### Volume per atom, transverse speed of sound and Young's modulus of crystals that contain cobalt

Below are volume per atom, transverse speed of sound and Young's modulus of 10 crystals that contain cobalt, calculated with CHGNet 0.3.0 using the chgnet package.

| crystal | structure | volume per atom (Å³) | transverse speed of sound (km/s) | Young's modulus (GPa) |
|---|---|---|---|---|
| Na2FeCoF6 | C2/m | 12.2 | 1.534 | 24.59 |
| MgCdCo4O6 | Cm | 13.0 | 2.042 | 57.96 |
| ZnCdCo4O8 | F-43m | 10.4 | 2.103 | 75.94 |
| ZnCoO2 | Cm | 12.4 | 2.151 | 67.29 |
| MgCo2O3 | P3m1 | 12.3 | 2.248 | 60.53 |
| MnGaCo2 | Heusler | 11.7 | 2.280 | 124.40 |
| La2CoO4 | I4/mmm | 14.6 | 2.328 | 95.32 |
| Mn3Co2O5 | R-3m | 10.7 | 2.362 | 86.41 |
| Li2TiCoO4 | C2/m | 9.4 | 2.602 | 75.07 |
| Li4Co3RuO8 | R-3m | 8.6 | 2.798 | 108.42 |

Crystals with a higher Young's modulus mostly have a higher transverse speed of sound too. Compare MnGaCo2 and Li2TiCoO4: the Young's modulus of MnGaCo2 is higher (124.40 GPa against 75.07 GPa), while its transverse speed of sound is lower (2.280 km/s against 2.602 km/s). A further case is ZnCdCo4O8, whose Young's modulus of 75.94 GPa is higher than the 60.53 GPa of MgCo2O3, even though its transverse speed of sound of 2.103 km/s is lower than the 2.248 km/s of MgCo2O3. The Young's modulus ranges from 24.59 GPa for Na2FeCoF6 to 124.40 GPa for MnGaCo2.